## Calculated band gaps of crystals of four elements

Calculations with GPAW at the rSCAN level have now been completed for 10 crystals of four elements, and the table gives their band gaps. Relaxation of the structures had been done with r2SCAN before this step. Only the mean atomic mass does not come from the calculations, since it follows directly from the formula.

| crystal | structure | mean atomic mass (u) | band gap (eV) |
|---|---|---|---|
| TaCu3Se2S2 | Cmm2 | 74.21 | 1.864 |
| Ga2In4As5P | Cm | 83.69 | 0.330 |
| CsPbI2Br | Pmmm | 134.76 | 2.602 |
| CoNiSiGe | Pmm2 | 54.59 | 0.000 |
| Hg6TeSeS4 | P3m1 | 128.20 | 0.000 |
| YScGaN3 | Imm2 | 40.93 | 1.332 |
| Li3Fe3NiO8 | R-3m | 25.00 | 0.375 |
| Al3In3As2N4 | P3m1 | 52.61 | 0.000 |
| Rb6SbPTe8 | Amm2 | 105.40 | 0.624 |
| InCuSeS | Pmm2 | 72.35 | 0.209 |

On average, the band gap comes to 0.180 eV for the 3 crystals that contain indium, against 0.971 eV for the rest. Here, mean atomic mass seems unrelated to band gap.